# Minimum direct gap, ionisation energy and electron affinity of films that contain indium

The minimum direct gap, ionisation energy and electron affinity shown here for 13 films that contain indium were not measured but calculated, with PBE as implemented in CP2K 2026.2. The crystal structures had been relaxed beforehand with PBEsol.

| crystal | crystal structure | film | minimum direct gap (eV) | ionisation energy (eV) | electron affinity (eV) |
|---|---|---|---|---|---|
| Sc2Al3InN6(10-10) | P31m | 4.9 Å | 1.619 | 4.327 | 2.71 |
| Ga3In2As5(100) | C2 | 18.5 Å | 0.869 | 4.699 | 3.83 |
| ScInPN(11-20) | R3m | 5.6 Å | 1.131 | 4.841 | 3.85 |
| In2SbP(11-20) | P3m1 | 6.6 Å | 1.056 | 4.996 | 4.32 |
| Al2In3SbAs4(010) | Cm | 6.4 Å | 0.660 | 5.039 | 4.73 |
| CaAlInO4(11-20) | R3m | 6.8 Å | 2.132 | 5.133 | 3.00 |
| Li2ScInO4(100) | I-4m2 | 10.6 Å | 2.993 | 5.351 | 2.72 |
| Al3In2AsP4(100) | Imm2 | 6.0 Å | 0.779 | 5.537 | 5.02 |
| Al2GaInN4(11-20) | P3m1 | 6.5 Å | 1.476 | 5.565 | 4.09 |
| AlInP2(11-20) | R3m | 8.0 Å | 1.779 | 5.705 | 4.22 |
| In2O3(100) | Pbcn | 12.0 Å | 0.997 | 5.920 | 4.92 |
| GaInO3(001) | C2/m | 11.8 Å | 0.634 | 6.577 | 5.97 |
| ScGa2InO6(10-10) | P-3m1 | 5.7 Å | 2.173 | 6.697 | 4.57 |

In most cases, a larger minimum direct gap was accompanied by a smaller electron affinity. This did not hold for ScGa2InO6(10-10) and Ga3In2As5(100). The minimum direct gap of ScGa2InO6(10-10), 2.173 eV, exceeded that of Ga3In2As5(100), 0.869 eV, but the electron affinity of ScGa2InO6(10-10) was larger, at 4.57 eV against 3.83 eV. Although the minimum direct gap of CaAlInO4(11-20), 2.132 eV, was close to that of ScGa2InO6(10-10), 2.173 eV, their electron affinity differed markedly, at 3.00 eV and 4.57 eV.